## Results for crystals that contain tellurium: formation energy, mean nearest-neighbour distance and density

r2SCAN calculations in VASP gave the formation energy, mean nearest-neighbour distance and density listed here for 12 crystals that contain tellurium. Mean atomic masses were taken from the formulas and were not a result of the calculations.

```
crystal,mean atomic mass (u),formation energy (eV/atom),mean nearest-neighbour distance (Å),density (g/cm³)
Li4TeSeO8 (Amm2),26,-1.55,1.8032,3.769
GeSb2Te2S2 (Imm2),91,-0.07,2.5833,5.242
Al3InCu2Au2Te8 (C2),109,-0.37,2.6306,6.132
RbTe2Se6 (R-3m),90,-0.07,2.7159,4.274
Cd3Te2Se (Cm),112,-0.61,2.7358,5.617
GaBiTe3 (C2/m),132,0.00,2.8725,7.064
CdPbTe2 (R3m),144,-0.40,2.9136,5.824
SnPb2Te2S (Cm),137,-0.44,2.9454,7.084
Y4P2Te3 (P-6m2),89,-1.08,2.9792,4.772
Y4As2Te3 (P-6m2),99,-1.19,2.9972,5.134
Ge3PbTe4 (Pm-3m),117,-0.06,3.0715,6.701
Tl4PbTe3 (I4/mcm),176,-0.41,3.2243,8.747
```

Of the crystals listed, Tl4PbTe3 had the highest density, 8.747 g/cm³, and Li4TeSeO8 the lowest density, 3.769 g/cm³. A tendency showed between density and mean atomic mass: the two mostly rose together. Against this tendency, GaBiTe3 had a higher density than CdPbTe2 (7.064 g/cm³ and 5.824 g/cm³) but a lower mean atomic mass (132 u and 144 u). Even though its atoms were heavier, CdPbTe2 was less dense than GaBiTe3. The reason was the larger volume per atom of CdPbTe2, 40.975 Å³ compared with 31.100 Å³, since density equals mean atomic mass over volume per atom. Some of the crystals considered exist only on paper, and calculations of this kind do not show which of them can be made.